The table lists the ionisation energy and minimum direct gap of 9 films that contain antimony. All values were calculated with PBEsol in GPAW. The structures used here were not relaxed with the same method. Their relaxation had been done with r2SCAN.

```
crystal             crystal structure    film  ionisation energy (eV)  minimum direct gap (eV)
Al2GaSb3(010)                    Imm2  19.6 Å                    4.60                    1.029
PtSbAs(001)                     P2_13   6.2 Å                    4.91                    0.345
GaIn2SbAs2(010)                    Cm   4.3 Å                    4.95                    1.552
AlSb(11-20)                  wurtzite   8.7 Å                    5.12                    1.354
Ga3InSb2As2(11-20)               P3m1  10.7 Å                    4.65                    0.667
InSb(110)                 zinc blende  11.5 Å                    4.45                    0.620
Al2SbP(11-20)                     R3m  12.4 Å                    4.91                    1.040
Al3SbPN(010)                       Cm   3.6 Å                    5.45                    2.048
Na3Sb(0001)                  P6_3/mmc  14.3 Å                    2.84                    0.549
```

The minimum direct gap ranges from 0.345 eV for PtSbAs(001) to 2.048 eV for Al3SbPN(010). Where the ionisation energy is higher, the minimum direct gap is usually larger too. Compare PtSbAs(001) with Al2GaSb3(010). The ionisation energy is higher for PtSbAs(001) (4.91 eV against 4.60 eV). The minimum direct gap is smaller for PtSbAs(001) (0.345 eV against 1.029 eV). This runs against the tendency. Of the crystals in the table, 4 contain aluminium. For these, the minimum direct gap averages 1.368 eV. For the rest, it averages 0.747 eV.